For 13 crystals of space group P3m1 that contain carbon, the table reports the elastic constant C12, minimum optical phonon frequency, elastic constant C11 and formation energy. All entries come from PBEsol calculations that we run in the unnamed code.

| crystal | C12 (GPa) | min. optical phonon at Γ (cm⁻¹) | C11 (GPa) | formation energy (eV/atom) |
|---|---|---|---|---|
| Ge2Pb3C | 37.05 | 26 | 74 | 0.814 |
| ZrTa2SiC4 | 126.35 | 61 | 293 | 0.004 |
| Ta2NbSiC4 | 135.18 | 66 | 338 | 0.041 |
| TaWSi2C4 | 125.58 | 70 | 373 | 0.134 |
| Ta3NbC2 | 163.72 | 73 | 477 | -0.638 |
| Ta3VC2 | 153.55 | 74 | 486 | -0.595 |
| NbWSi2C4 | 125.13 | 80 | 366 | 0.127 |
| HfTi3Al2C2 | 65.16 | 80 | 310 | -0.735 |
| HfTiWC3 | 141.30 | 96 | 569 | -0.655 |
| Nb3VCN3 | 218.98 | 132 | 560 | -1.040 |
| TaNb2CN2 | 207.24 | 136 | 587 | -1.000 |
| TaMoCO | 244.48 | 145 | 442 | -0.851 |
| TiTaCN | 177.26 | 207 | 589 | -1.140 |

The formation energy and the minimum optical phonon frequency run in opposite directions: where the formation energy is higher, the minimum optical phonon frequency is usually lower. NbWSi2C4 and Ta3NbC2 illustrate a departure: the formation energy is 0.127 eV/atom for NbWSi2C4 and -0.638 eV/atom for Ta3NbC2, but the minimum optical phonon frequency of NbWSi2C4 (80 cm⁻¹) is higher than that of Ta3NbC2 (73 cm⁻¹). Averaged over the 3 crystals that contain nitrogen, the minimum optical phonon frequency is 158 cm⁻¹. The other crystals give a mean of 77 cm⁻¹. With 207 cm⁻¹, TiTaCN reaches the highest minimum optical phonon frequency of the set. Ge2Pb3C marks the other end with 26 cm⁻¹. These calculations do not show whether all of these crystals can be made, and some of them exist only on paper.